# Table of Young's modulus, Debye temperature and Poisson's ratio for crystals of space group I4/mmm

The Young's modulus, Debye temperature and Poisson's ratio of 19 crystals of space group I4/mmm are tabulated below. I obtained them from calculations with EAM, carried out in LAMMPS 22 Jul 2025.

| crystal | Young's modulus (GPa) | elastic Debye temperature (K) | Poisson's ratio |
|---|---|---|---|
| MgPd2Pt5 | 151.15 | 246.0 | 0.39 |
| Pd5Pt3 | 174.82 | 274.4 | 0.39 |
| CuPt8 | 200.01 | 258.2 | 0.38 |
| CoNiPt2 | 167.38 | 275.9 | 0.38 |
| Al3Ag | 73.00 | 312.6 | 0.37 |
| Co2NiPt5 | 197.22 | 283.8 | 0.37 |
| Fe3Pd4Pt | 166.18 | 317.2 | 0.35 |
| Co2Ag | 138.35 | 330.2 | 0.35 |
| Fe4Co3Ni | 164.90 | 403.1 | 0.34 |
| Ni8W | 192.69 | 386.8 | 0.34 |
| Fe2CoNi2 | 149.19 | 382.3 | 0.33 |
| Co2Ni5Pt | 196.69 | 382.5 | 0.33 |
| Ni3Pd | 159.02 | 360.6 | 0.33 |
| Fe3Co2 | 188.83 | 433.7 | 0.33 |
| Fe4Pt | 228.02 | 395.9 | 0.32 |
| Cu8Pt | 147.86 | 330.7 | 0.31 |
| CoCu2 | 147.82 | 371.0 | 0.31 |
| TaW2 | 313.63 | 334.1 | 0.30 |
| TiMo8 | 293.43 | 456.6 | 0.30 |

- I find the highest Debye temperature for TiMo8, 456.6 K, and the lowest Debye temperature for MgPd2Pt5, 246.0 K.
- Sorting the table by Poisson's ratio puts most crystals in roughly the reverse order by Debye temperature, so a higher Poisson's ratio usually means a lower Debye temperature.
- Not every crystal fits. Compared with Cu8Pt, Fe4Co3Ni has a higher Poisson's ratio (0.34 versus 0.31) but a higher Debye temperature (403.1 K versus 330.7 K).
- The 9 crystals that contain platinum have a mean Debye temperature of 307.2 K. For the others the mean is 377.1 K.